# Density and mean nearest-neighbour distance of crystals of 5 elements

Values of density and mean nearest-neighbour distance for 10 crystals of 5 elements are given below. They were computed with VASP 6.6.1 using SG4. Mean atomic masses are obtained from the formulas and are independent of the calculations.

<table>
<tr><th>crystal</th><th>structure</th><th>mean atomic mass (u)</th><th>density (g/cm³)</th><th>mean nearest-neighbour distance (Å)</th></tr>
<tr><td>Al2In3AsP2N2</td><td>Pm</td><td>56.3</td><td>4.9</td><td>2.1837</td></tr>
<tr><td>ZrZnCuAgSe4</td><td>I-4</td><td>80.5</td><td>5.6</td><td>2.4411</td></tr>
<tr><td>ZnCdCu4Ge2Te8</td><td>C2</td><td>99.9</td><td>6.1</td><td>2.5650</td></tr>
<tr><td>CdCu4HgSn2Te8</td><td>Amm2</td><td>114.1</td><td>6.4</td><td>2.6134</td></tr>
<tr><td>CuAgHgSnSe4</td><td>I-4</td><td>100.8</td><td>6.5</td><td>2.4688</td></tr>
<tr><td>CdCu4HgSi2O8</td><td>Pm</td><td>47.0</td><td>6.6</td><td>1.8026</td></tr>
<tr><td>Ti2Al2NiCu2Pt</td><td>P-4m2</td><td>66.3</td><td>8.2</td><td>2.5755</td></tr>
<tr><td>Ti2Al2Cu2PdPt</td><td>P-4m2</td><td>72.3</td><td>8.5</td><td>2.6301</td></tr>
<tr><td>Ti2Al2Cu2PtRh</td><td>P-4m2</td><td>71.8</td><td>8.6</td><td>2.6160</td></tr>
<tr><td>Ti2Al2Cu2PtIr</td><td>P-4m2</td><td>83.0</td><td>9.9</td><td>2.6178</td></tr>
</table>

Density and mean nearest-neighbour distance tend to rise together across the table. CdCu4HgSi2O8 and ZnCdCu4Ge2Te8 do not follow this tendency. The density of CdCu4HgSi2O8 is higher (6.6 g/cm³ vs. 6.1 g/cm³), yet its mean nearest-neighbour distance is smaller than that of ZnCdCu4Ge2Te8 (1.8026 Å vs. 2.5650 Å). For the 4 entries that contain platinum, the mean density is 8.8 g/cm³. It is 6.0 g/cm³ for all other entries. Similar density does not imply similar mean nearest-neighbour distance: CuAgHgSnSe4 has 6.5 g/cm³ and 2.4688 Å, CdCu4HgSi2O8 has 6.6 g/cm³ and 1.8026 Å. Density ranges from 4.9 g/cm³ for Al2In3AsP2N2 to 9.9 g/cm³ for Ti2Al2Cu2PtIr.